## Degree of spin polarisation near the Fermi level, formation energy and maximum atomic spin moment of crystals of space group R-3m

This table covers 7 crystals of space group R-3m. For each crystal it gives the degree of spin polarisation near the Fermi level, formation energy and maximum atomic spin moment. The values come from calculations with PBEsol, run in GPAW 26.7.0.

| crystal | degree of spin polarisation (%) | formation energy (eV/atom) | max. spin moment of an atom (μB) |
|---|---|---|---|
| MnMo | 0 | 0.353 | 0.5 |
| Fe3Pb2 | 2 | 0.263 | 2.2 |
| Fe3Mo3Sn2 | 20 | 0.158 | 2.2 |
| Co3PtGeS2 | 1 | -0.131 | 0.7 |
| Al2Fe4Co | 16 | -0.257 | 2.1 |
| Fe2SeO | 42 | -0.312 | 2.9 |
| MnAl2Pt4Ir | 9 | -0.457 | 3.5 |

Crystals with a larger maximum atomic spin moment mostly have a lower formation energy. Fe3Pb2 and Co3PtGeS2 form an exception. Fe3Pb2 has the larger maximum atomic spin moment of the two, with 2.2 μB against 0.7 μB. Its formation energy, however, is higher, with 0.263 eV/atom against -0.131 eV/atom.